A table of point defects in crystals that contain selenium with their substitution energy and distance to the site's neighbours

Below are 10 point defects in crystals that contain selenium. Their substitution energy and distance to the site's neighbours come from PET-OMat-S+D3(BJ) calculations carried out in UPET 0.3.1.

| crystal | crystal structure | defect | substitution energy (eV) | mean distance to neighbours (Å) |
|---|---|---|---|---|
| Ga2TeSe | P-6m2 | S-doped, cell of 32 atoms | −0.8 | 2.3780 |
| Mo2Se3S | P3m1 | Sc-doped, cell of 24 atoms | −0.2 | 2.6037 |
| PtSn2Se6 | P-3m1 | Ga-doped, cell of 36 atoms | 0.2 | 2.6407 |
| WSe2 | P6_3/mmc | Cl-doped, cell of 24 atoms | 0.3 | 2.4829 |
| WMoSe2S2 | P3m1 | Te-doped, cell of 24 atoms | 1.1 | 2.6938 |
| WSeS | C2/m | Bi-doped, cell of 24 atoms | 1.9 | 2.8478 |
| GaSe | R3m | Bi-doped, cell of 28 atoms | 2.0 | 2.6853 |
| WMoSe4 | P-6m2 | Al-doped, cell of 24 atoms | 2.4 | 2.5455 |
| W2Se3S | P3m1 | Bi-doped, cell of 24 atoms | 2.5 | 2.8290 |
| SnSeS | P3m1 | N-doped, cell of 24 atoms | 2.7 | 2.1909 |

The largest distance to the site's neighbours belongs to Bi-doped WSeS, at 2.8478 Å. The smallest belongs to N-doped SnSeS, at 2.1909 Å. The distance to the site's neighbours and the substitution energy vary here without a clear connection. The 5 crystals that contain tungsten have a mean distance to the site's neighbours of 2.6798 Å, the others one of 2.4997 Å.

Defect energies are given for neutral defects, with atoms exchanged with the pure elements.